### Crystals of space group P-3m1 that contain carbon: calculated shear modulus, volume per atom and elastic constant C12

For 14 crystals of space group P-3m1 that contain carbon, the shear modulus, volume per atom and elastic constant C12 were calculated with r2SCAN using the unnamed plane-wave code, and the values are given below.

```
crystal   shear modulus (GPa)  volume per atom (Å³)  C12 (GPa)
Nb4Si2CN                101.3                 13.82        158
Zr2HfCN2                172.5                 12.28        129
TaMo2C2N                148.9                 10.56        202
HfTi2CN2                185.3                 10.52        116
HfNb2CN2                167.9                 11.28        135
Zr2BC                   109.3                 13.85        120
Zr4Al2CN                 98.5                 16.89         62
Nb4Ru2CN                 81.6                 13.74        198
K2PdC2                   16.2                 23.83         18
ZrTaC2                  206.3                 12.02        141
TaNb2C3                 220.2                 11.21        164
Na2PdC2                  21.5                 17.91         22
Cs2PdC2                  12.3                 29.48         18
Rb2PdC2                  14.3                 26.46         18
```

The shear modulus ranges from 12.3 GPa for Cs2PdC2 to 220.2 GPa for TaNb2C3. A tendency is seen for the shear modulus to fall as the volume per atom rises: a larger volume per atom mostly goes with a lower shear modulus.

This tendency is not followed by ZrTaC2 and TaMo2C2N. Although ZrTaC2 has the larger volume per atom (12.02 Å³, compared with 10.56 Å³ for TaMo2C2N), its shear modulus of 206.3 GPa is higher than the 148.9 GPa of TaMo2C2N. A mean shear modulus of 16.1 GPa is found for the 4 crystals that contain palladium, compared with 149.2 GPa for the rest. The shear modulus is seen to fall at every step of the series Na2PdC2 21.5 GPa, K2PdC2 16.2 GPa, Rb2PdC2 14.3 GPa, Cs2PdC2 12.3 GPa, in which a single element is replaced by the next one down its group.